# Computed formation energy and maximum atomic spin moment for crystals that contain europium

The following table contains the formation energy and maximum atomic spin moment of 9 crystals that contain europium. These values were obtained by calculation with PBE, run in VASP 6.6.1. The mean atomic mass given in the table was not a result of the calculations but followed from the chemical formula.

| crystal | mean atomic mass (u) | formation energy (eV/atom) | max. spin moment of an atom (μB) |
|---|---|---|---|
| EuOs4Sb12 (Im-3) | 139.65 | -0.15 | 6.55 |
| EuAlGa3 (I4mm) | 77.62 | -0.41 | 6.55 |
| EuPd2AsP (P4mm) | 94.14 | -0.83 | 6.50 |
| Eu2TeS (P4/mmm) | 115.90 | -1.82 | 6.60 |
| SrEuSe2 (P4/mmm) | 99.38 | -2.04 | 6.61 |
| SrEuS2 (P4/mmm) | 75.93 | -2.14 | 6.58 |
| SrEuO2 (P4/mmm) | 67.89 | -2.76 | 6.57 |
| EuO (rock salt) | 83.98 | -2.83 | 6.57 |
| Eu2O3 (P-3m1) | 70.38 | -2.89 | 6.05 |

The highest formation energy in the table was that of EuOs4Sb12 (-0.15 eV/atom), and the lowest was that of Eu2O3 (-2.89 eV/atom). Crystals with a higher mean atomic mass tended to have a higher formation energy as well.

One exception was SrEuSe2, whose mean atomic mass of 99.38 u was higher than the 77.62 u of EuAlGa3, while its formation energy, -2.04 eV/atom, was lower than that of EuAlGa3, -0.41 eV/atom. EuO and SrEuS2 formed another exception. Even though EuO showed a higher mean atomic mass than SrEuS2 (83.98 u and 75.93 u), the formation energy calculated for EuO, -2.83 eV/atom, was lower than the -2.14 eV/atom calculated for SrEuS2.